We calculated the density, volume per atom and formation energy of 7 crystals of space group Cmcm that contain tin with SevenNet-0, using SevenNet, and collected the results in the table below. Unlike the other columns, the mean atomic mass is simply worked out from the formula.

| crystal | density (g/cm³) | volume per atom (Å³) | mean atomic mass (u) | formation energy (eV/atom) |
|---|---|---|---|---|
| CaCu2Sn2 | 6.2 | 21.8 | 80.9 | -0.311 |
| CoCu2Sn | 9.1 | 13.9 | 76.2 | 0.047 |
| Sc2SnO5 | 4.3 | 13.8 | 36.1 | -2.867 |
| NiCu2Sn | 9.2 | 13.8 | 76.1 | -0.084 |
| MgSn2O5 | 5.2 | 13.5 | 42.7 | -1.926 |
| Al2SnO5 | 4.6 | 11.3 | 31.6 | -2.468 |
| MgSnO3 | 5.6 | 11.3 | 38.2 | -1.991 |

On the whole, the formation energy goes up with the density: where the density is higher, the formation energy is mostly higher too. One exception is NiCu2Sn compared with CoCu2Sn: NiCu2Sn has the higher density of the two (9.2 g/cm³ against 9.1 g/cm³), yet its formation energy is lower (-0.084 eV/atom against 0.047 eV/atom). Looking at the formation energy, CoCu2Sn comes out on top with 0.047 eV/atom, and Sc2SnO5 comes last with -2.867 eV/atom.